The table holds the maximum shift of a host atom, outward shift of the neighbours and defect formation energy of 8 point defects in crystals that contain antimony. All values are my own calculations with PET-OMat-S, run in UPET.

```
crystal      crystal structure                                                      defect  max. shift of a host atom (Å)  mean outward shift of neighbours (Å)  defect formation energy (eV)
MnIrSb            half-Heusler                                Ir vacancy, cell of 23 atoms                          0.156                                −0.117                          1.28
AlGaInSb3                   Cm  Sb vacancy (next to 1 Al, 1 Ga and 2 In), cell of 35 atoms                          0.678                                −0.093                          2.21
Ba2BiSb2                  Immm                                Sb vacancy, cell of 24 atoms                          0.366                                −0.057                          0.96
TaCoSb            half-Heusler                         Co-on-Ta antisite, cell of 24 atoms                          0.138                                 0.129                         −1.40
AlInSbAs                  P3m1          Sb-on-As antisite (next to 4 In), cell of 36 atoms                          0.182                                 0.133                          0.38
In3SbAs2                  P3m1           In-on-As antisite (site 1 of 2), cell of 24 atoms                          0.221                                 0.133                          1.58
In2SbP                    P3m1                          Sb-on-P antisite, cell of 36 atoms                          0.211                                 0.203                          0.05
Al3In2SbAs4                 Cm           Sb-on-Al antisite (site 1 of 3), cell of 30 atoms                          0.321                                 0.263                          1.90
```

The largest maximum shift of a host atom here belongs to the Sb vacancy in AlGaInSb3, at 0.678 Å. At the other end is the Co-on-Ta antisite in TaCoSb, with 0.138 Å. There is a tendency for the defect formation energy to be higher in crystals whose maximum shift of a host atom is larger, but it does not hold for every pair. The Sb vacancy in Ba2BiSb2 does not fit this: its maximum shift of a host atom is larger than that of the In-on-As antisite in In3SbAs2 (0.366 Å against 0.221 Å), yet its defect formation energy is lower (0.96 eV against 1.58 eV). For the 3 entries that contain aluminium, the mean maximum shift of a host atom comes to 0.394 Å, compared with 0.218 Å for all others.

The defect energies are for neutral defects, with atoms exchanged with the pure elements.